# Crystals that contain indium: density, maximum zone-centre phonon frequency without LO shift and volume per atom

For this report, the density, maximum zone-centre phonon frequency without LO shift and volume per atom of 8 crystals that contain indium were calculated with optB86b-vdW using VASP 6.6.1, and the results are collected in the following table. It should be said that the mean atomic mass does not come from the calculations but simply from the formula of each crystal.

| crystal | mean atomic mass (u) | density (g/cm³) | max. phonon at Γ, no LO shift (cm⁻¹) | volume per atom (Å³) |
|---|---|---|---|---|
| Al2GaInN4 (P-42m) | 37 | 5.1 | 663 | 11.97 |
| Sc2InN3 (P-3m1) | 41 | 5.8 | 614 | 11.82 |
| LiIn (Fd-3m) | 61 | 5.0 | 275 | 20.07 |
| InC (P6_3/mmc) | 63 | 6.4 | 481 | 16.37 |
| GaIn2Sb2P (I-4m2) | 96 | 5.3 | 278 | 30.11 |
| LiIn2Pt (Heusler) | 108 | 10.1 | 298 | 17.78 |
| In2TeSe (R3m) | 109 | 5.5 | 204 | 32.67 |
| LuIn3 (Cu3Au type) | 130 | 9.1 | 140 | 23.74 |

- The maximum zone-centre phonon frequency without LO shift and the volume per atom appear to be inversely linked, since a higher maximum zone-centre phonon frequency without LO shift generally comes with a smaller volume per atom in this set.
- Al2GaInN4 does not follow this trend, however: its maximum zone-centre phonon frequency without LO shift is higher than that of Sc2InN3 (663 cm⁻¹ against 614 cm⁻¹), yet its volume per atom, 11.97 Å³, is larger than the 11.82 Å³ of Sc2InN3.
- The maximum zone-centre phonon frequency without LO shift ranges from 140 cm⁻¹ for LuIn3, which has the lowest maximum zone-centre phonon frequency without LO shift, up to 663 cm⁻¹ for Al2GaInN4, which has the highest maximum zone-centre phonon frequency without LO shift.